Comparing lattice parameter a, formation energy and density across crystals of space group I4mm that contain nitrogen

The table gives calculated lattice parameter a, formation energy and density for 7 crystals of space group I4mm that contain nitrogen. The calculations were done in the unnamed code at the PBE level. The mean atomic mass in the table is not a calculated result, since it follows directly from the formula.

| crystal | mean atomic mass (u) | a (Å) | formation energy (eV/atom) | density (g/cm³) |
|---|---|---|---|---|
| ZrNbWN3 | 68.3 | 3.15 | −0.801 | 10.24 |
| HfTa2Nb2N5 | 79.6 | 3.12 | −1.082 | 11.98 |
| ZrNbAlN3 | 42.2 | 3.10 | −1.188 | 6.59 |
| ZrHfCrN3 | 60.6 | 3.18 | −1.260 | 8.96 |
| ZrTi3VN5 | 35.6 | 3.05 | −1.513 | 5.88 |
| ZrTi3TaN5 | 48.6 | 3.09 | −1.516 | 7.75 |
| ZrTi3NbN5 | 39.8 | 3.09 | −1.532 | 6.34 |

Crystals with a higher density mostly also have a higher formation energy. This does not hold for HfTa2Nb2N5 and ZrNbWN3, though: the density of HfTa2Nb2N5 is higher (11.98 g/cm³ compared with 10.24 g/cm³), yet its formation energy is lower than that of ZrNbWN3 (−1.082 eV/atom compared with −0.801 eV/atom). ZrNbWN3 comes out with the highest formation energy in the table, −0.801 eV/atom, while ZrTi3NbN5 has the lowest, −1.532 eV/atom.